### Crystals of space group P-3m1: densities of states near the Fermi level

Here are 7 crystals of space group P-3m1 together with their densities of states near the Fermi level. These values are calculated, not measured: the method is HISS+SOC, and the program is the unnamed code. The atomic positions and cell shapes were taken from a relaxation with r2SCAN. The mean atomic mass is not a result of the calculations. It follows directly from the chemical formula.

```
crystal   mean atomic mass (u)  DOS within 0.2 eV of the Fermi level (states/eV per atom)
HfV2C3                      53                                                       0.24
LaAlSi2                     56                                                       0.23
HfNb2C3                     67                                                       0.20
HfMo2C3                     68                                                       0.44
HfW2C3                      97                                                       0.38
In2Au2Pd                   146                                                       0.30
In2AgAu2                   146                                                       0.21
```

If we sort by density of states near the Fermi level, HfMo2C3 comes out on top with 0.44 states/eV per atom and HfNb2C3 ends up last with 0.20 states/eV per atom. If we sort the crystals by mean atomic mass, the density of states near the Fermi level values come out in no recognisable order.